**Net spin moment per atom outside the frozen 4f shells, volume per atom and formation energy of crystals that contain manganese: calculated values**

The table lists the net spin moment per atom outside the frozen 4f shells, volume per atom and formation energy of 9 crystals that contain manganese, which I calculated with PBE in VASP 6.6.1. The mean atomic mass is not a calculated result but follows from the formula.

\begin{tabular}{lrrrrr}
\hline
crystal & structure & net moment per atom, without frozen 4f (μB) & volume per atom (Å³) & formation energy (eV/atom) & mean atomic mass (u) \\
\hline
Dy2Mn17C3 & R-3m & 0.2 & 12.00 & -0.100 & 58.9 \\
Dy2Mn12P7 & P-6 & 0.8 & 12.78 & -0.711 & 57.2 \\
PrV4Mn4Co4 & I4/mmm & 0.6 & 13.36 & -0.069 & 61.6 \\
Dy2Mn4NiSi4 & C2/m & 0.8 & 15.39 & -0.283 & 65.1 \\
DyY2Mn9Pt2 & C2/m & 0.2 & 16.12 & -0.116 & 87.5 \\
Pr8Mn5C12 & C2/m & 0.4 & 16.62 & -0.051 & 61.8 \\
NdMn2Cu3Pb & Pnma & 0.0 & 17.56 & 0.010 & 93.1 \\
Dy7Er4Mn4Pb9 & Cmmm & 0.4 & 25.71 & -0.244 & 162.1 \\
PrMnPb2 & P-62m & 0.0 & 28.38 & 0.021 & 152.6 \\
\hline
\end{tabular}

The formation energy ranges from -0.711 eV/atom for Dy2Mn12P7 to 0.021 eV/atom for PrMnPb2. As a tendency, the crystals whose formation energy is higher have a smaller net spin moment per atom outside the frozen 4f shells. Compared with DyY2Mn9Pt2, PrV4Mn4Co4 has a higher formation energy (-0.069 eV/atom against -0.116 eV/atom) and still a net spin moment per atom outside the frozen 4f shells that is larger (0.6 μB against 0.2 μB).